## Calculated density of states near the Fermi level and mean nearest-neighbour distance of crystals that contain germanium

Below are 8 crystals that contain germanium. Their density of states near the Fermi level and mean nearest-neighbour distance were computed at the r2SCAN level with VASP. One column is not a calculated result. The mean atomic mass follows from the formula of each crystal.

```
crystal            DOS within 0.2 eV of the Fermi level (states/eV per atom)  mean nearest-neighbour distance (Å)  mean atomic mass (u)
CoGe (Pnma)                                                            0.771                                2.324                  65.8
CuGeAsSe (R3m)                                                         0.133                                2.366                  72.5
NiPdGe4 (R-3m)                                                         0.361                                2.480                  75.9
TiPtSiGe (Pmc2_1)                                                      0.507                                2.501                  85.9
GePb6C (Cm)                                                            0.415                                2.563                 166.0
TiPdGe (P-62m)                                                         0.494                                2.563                  75.6
TaGe2 (P6_222)                                                         0.341                                2.660                 108.7
YCdGe (P6_3/mmc)                                                       0.460                                2.829                  91.3
```

Of all the crystals, YCdGe has the largest mean nearest-neighbour distance, with 2.829 Å. At the other end stands CoGe, with 2.324 Å. A tendency appears when we sort by the mean atomic mass. As the mean atomic mass becomes higher, the mean nearest-neighbour distance mostly becomes larger. An exception to the trend: GePb6C has a higher mean atomic mass than YCdGe (166.0 u against 91.3 u), but a smaller mean nearest-neighbour distance (2.563 Å against 2.829 Å).